I calculated the density and lattice parameter a of 13 crystals of space group P-4m2 that contain selenium with PBEsol in GPAW 26.7.0, and the results are in the table below.

| crystal | density (g/cm³) | a (Å) |
|---|---|---|
| Zn4TeSeS2 | 5.030 | 3.971 |
| GaAgSe2 | 5.696 | 3.977 |
| Li2VSe2 | 3.565 | 4.176 |
| KInSe2 | 3.796 | 4.188 |
| HfSiSe4 | 6.542 | 4.395 |
| CuAsSe2 | 5.518 | 4.402 |
| HfTiSe4 | 6.882 | 4.483 |
| ZrTiSe4 | 5.739 | 4.499 |
| HgPbSe2 | 6.963 | 4.536 |
| ZrHfSe4 | 7.025 | 4.572 |
| ZrSnSe4 | 5.964 | 4.576 |
| CsKZnSe2 | 4.218 | 4.761 |
| CsKMgSe2 | 3.516 | 4.839 |

I don't see a clear connection between the lattice parameter a and the density in these results. Of all the crystals here, CsKMgSe2 has the largest lattice parameter a (4.839 Å), while Zn4TeSeS2 has the smallest (3.971 Å). On average, the lattice parameter a is 4.596 Å for the 3 crystals that contain potassium and 4.359 Å for the remaining ones.